**Table of ionisation energy, minimum direct gap and electron affinity for films with (100) faces**

The following ionisation energy, minimum direct gap and electron affinity of 10 films with (100) faces were calculated with SIESTA 5.4.2 at the PBE level. The geometries were relaxed with PBEsol prior to these calculations.

<table>
<tr><th>crystal</th><th>crystal structure</th><th>film</th><th>ionisation energy (eV)</th><th>minimum direct gap (eV)</th><th>electron affinity (eV)</th></tr>
<tr><td>SiGeO4(100)</td><td>Pmn2_1</td><td>4.2 Å</td><td>7.15</td><td>0.3</td><td>6.845</td></tr>
<tr><td>Mg2SiSnN4(100)</td><td>I-4</td><td>11.8 Å</td><td>4.98</td><td>0.3</td><td>4.766</td></tr>
<tr><td>GaIn2P3(100)</td><td>I-4m2</td><td>6.1 Å</td><td>5.08</td><td>0.9</td><td>4.667</td></tr>
<tr><td>ZnCd2S3(100)</td><td>C2</td><td>18.0 Å</td><td>6.02</td><td>1.9</td><td>4.128</td></tr>
<tr><td>Al4GaAs5(100)</td><td>Imm2</td><td>8.0 Å</td><td>5.16</td><td>1.2</td><td>3.989</td></tr>
<tr><td>SiGeSn(100)</td><td>C2/m</td><td>18.7 Å, H-capped</td><td>4.19</td><td>0.4</td><td>3.950</td></tr>
<tr><td>MgHg4Te5(100)</td><td>I-4m2</td><td>6.9 Å</td><td>4.91</td><td>1.2</td><td>3.752</td></tr>
<tr><td>LiGaSeS(100)</td><td>Pmn2_1</td><td>3.9 Å</td><td>5.83</td><td>2.6</td><td>3.372</td></tr>
<tr><td>ZnSiN2(100)</td><td>Pna2_1</td><td>10.5 Å</td><td>5.45</td><td>2.2</td><td>3.316</td></tr>
<tr><td>Sr2ZrTiO6(100)</td><td>I4/m</td><td>8.4 Å</td><td>5.71</td><td>3.0</td><td>2.746</td></tr>
</table>

As a rule, though not strictly, the electron affinity falls as the minimum direct gap rises in this table. The tendency does not hold for ZnCd2S3(100) and SiGeSn(100). With a larger minimum direct gap (1.9 eV against 0.4 eV), ZnCd2S3(100) still has a larger electron affinity (4.128 eV against 3.950 eV). The 4 crystals that contain silicon have a mean minimum direct gap of 0.8 eV, the others one of 1.8 eV.